This table gives calculated values, not measured ones: the band gap and volume per atom of 11 crystals that contain chlorine, obtained with HSE06 in the unnamed code. The formula alone fixes the mean atomic mass, so this column is not a calculated result.

| crystal | structure | band gap (eV) | volume per atom (Å³) | mean atomic mass (u) |
|---|---|---|---|---|
| CoPtCl6 | R-3 | 2.7 | 21.42 | 58.34 |
| PdSnCl6 | R-3 | 0.0 | 24.99 | 54.73 |
| KLiMnCl6 | P312 | 2.4 | 26.89 | 34.85 |
| KMnAgCl6 | P312 | 1.5 | 29.08 | 46.07 |
| KNaMnCl6 | P312 | 2.4 | 29.24 | 36.64 |
| InCl | Cmcm | 2.0 | 31.20 | 75.13 |
| CsSnCl3 | Pnma | 3.9 | 33.52 | 71.59 |
| Cs4Sn4BrCl11 | Pm | 3.8 | 33.89 | 73.82 |
| Cs4Sn4Br5Cl7 | Pm | 3.6 | 35.79 | 82.71 |
| Cs2Sn2Br5Cl | Pmc2_1 | 3.2 | 37.80 | 93.82 |
| Cs4TlCl5 | I4 | 5.3 | 41.97 | 91.33 |

- Of all entries, Cs4TlCl5 reaches the largest band gap (5.3 eV), while PdSnCl6 shows the smallest (0.0 eV).
- Where the band gap is larger, the volume per atom is mostly larger too.
- CoPtCl6 departs from this tendency: its band gap is larger than that of KMnAgCl6 (2.7 eV against 1.5 eV), yet its volume per atom is smaller (21.42 Å³ against 29.08 Å³).
- The 5 crystals that contain caesium have a mean band gap of 4.0 eV, the others a mean of 1.8 eV.